The effective hole mass and band gap shown here were calculated for 10 crystals of space group Cm with GPAW 26.7.0 at the PBE level. Before these calculations, the structures were relaxed with PBEsol. Mean atomic mass follows from the formula alone and is not a result of the calculations.

| crystal | hole mass (mₑ) | mean atomic mass (u) | band gap (eV) |
|---|---|---|---|
| HfSiC2 | 1.099 | 57.6 | 0.8 |
| ScAl3Ga2N6 | 3.042 | 29.1 | 3.2 |
| Al6GaInAs2P6 | 0.278 | 42.6 | 1.4 |
| Al3GaInBP6 | 0.333 | 38.5 | 0.5 |
| Cu4I3Cl | 0.498 | 83.8 | 0.7 |
| YAlGaInN4 | 1.742 | 44.6 | 1.3 |
| Ga3SbAsP | 0.089 | 72.8 | 0.4 |
| Mn2BiSbSe4I2 | 0.987 | 101.0 | 0.4 |
| AlGa2As3 | 0.129 | 65.2 | 0.8 |
| AlGa4InAs2P4 | 0.199 | 57.9 | 1.3 |

Band gap and mean atomic mass mostly change in opposite directions, with larger band gaps going along with lower mean atomic masses. AlGa4InAs2P4 and Al3GaInBP6 go against this. AlGa4InAs2P4 has the larger band gap (1.3 eV against 0.5 eV), yet its mean atomic mass, 57.9 u, is higher than that of Al3GaInBP6, 38.5 u. A mean band gap of 1.4 eV holds for the 6 crystals that contain aluminium. The rest average 0.6 eV. The band gaps from PBE are typically underestimated compared with measurements.